Listed below are 17 crystals of three elements with their formation energy and minimum optical phonon frequency, as obtained from SevenNet-0 calculations in SevenNet 0.13.0.

```
crystal   structure  formation energy (eV/atom)  min. optical phonon at Γ (cm⁻¹)
YScO3           R32                     −3.5361                           152.71
LuYO3          R-3c                     −3.4935                          −197.15
Hf2TiO6        Immm                     −3.2812                           −87.73
YTaO4         P-4m2                     −3.0637                          −132.97
Sc2CdO4      spinel                     −2.8757                           113.60
Mg3CdO4        P2/m                     −2.2353                           104.16
Ca2PbBr6      P-3m1                     −1.7462                            29.09
Li3BrO        Pm-3m                     −1.7343                           156.68
CuSbF4         R-3m                     −1.7096                          −131.33
Ga4P3F3          Cm                     −1.1444                            61.57
Sr2MgSb2     Cmc2_1                     −0.9205                            48.35
Al2CoIr     Heusler                     −0.8116                            91.96
Hf3Ge3N8         Cc                     −0.7896                            58.46
NbMoSi4      P4/mmm                     −0.4988                            90.58
Ni4Si3Ge         R3                     −0.3862                            93.53
AgAu3Pd2       C2/m                     −0.0674                            61.19
AuSi2Pb2       Aea2                      0.1066                            24.56
```

Among the listed crystals, the minimum optical phonon frequency of Li3BrO is highest and that of LuYO3 is lowest, with 156.68 cm⁻¹ and −197.15 cm⁻¹ respectively. Within this set of crystals, the minimum optical phonon frequency cannot be inferred from the formation energy, since no clear connection between the two is present. Li3BrO and CuSbF4 have nearly the same formation energy (−1.7343 eV/atom and −1.7096 eV/atom), but clearly different values of the minimum optical phonon frequency (156.68 cm⁻¹ and −131.33 cm⁻¹). Negative frequencies in the table above stand for imaginary phonon frequencies, and their presence means that the structure is not stable in the form considered.